# Elastic constant C12, band gap and density computed for crystals of three elements

For 14 crystals of three elements, the elastic constant C12, band gap and density were calculated with LDA in ABINIT 10.8.3 and collected in the table below.

| crystal | C12 (GPa) | band gap (eV) | density (g/cm³) |
|---|---|---|---|
| Ta2PbO6 (P-31m) | 139 | 2.55 | 8.87 |
| NbFeBi (half-Heusler) | 101 | 0.59 | 11.19 |
| Al2SbAs (P-4m2) | 27 | 0.64 | 4.13 |
| GaAlN2 (R-3m) | 129 | 2.45 | 6.03 |
| LiAgS (half-Heusler) | 55 | 0.42 | 4.95 |
| InAlN2 (R-3m) | 141 | 2.03 | 6.96 |
| Al3As2P (I-4m2) | 32 | 1.31 | 3.38 |
| ZrCoAs (half-Heusler) | 108 | 1.24 | 7.98 |
| ZrCoP (half-Heusler) | 119 | 1.31 | 6.86 |
| NbFeAs (half-Heusler) | 142 | 0.53 | 8.49 |
| Al3SbAs2 (I-4m2) | 28 | 1.07 | 4.03 |
| ScAlN2 (R-3m) | 134 | 0.61 | 4.38 |
| In3As2P (I-4m2) | 31 | 0.00 | 5.50 |
| In4SbP3 (P-43m) | 50 | 0.00 | 5.23 |

A higher density mostly went together with a higher elastic constant C12. The tendency did not hold for NbFeBi and InAlN2. With a higher density (11.19 g/cm³ against 6.96 g/cm³), NbFeBi nevertheless had the lower elastic constant C12 of the two (101 GPa against 141 GPa). Calculations with LDA usually underestimate band gaps compared with measurement, so the values here were expected to be too small. With LDA, volumes usually come out slightly below measured values. The densities recorded here were therefore expected to be slightly too high.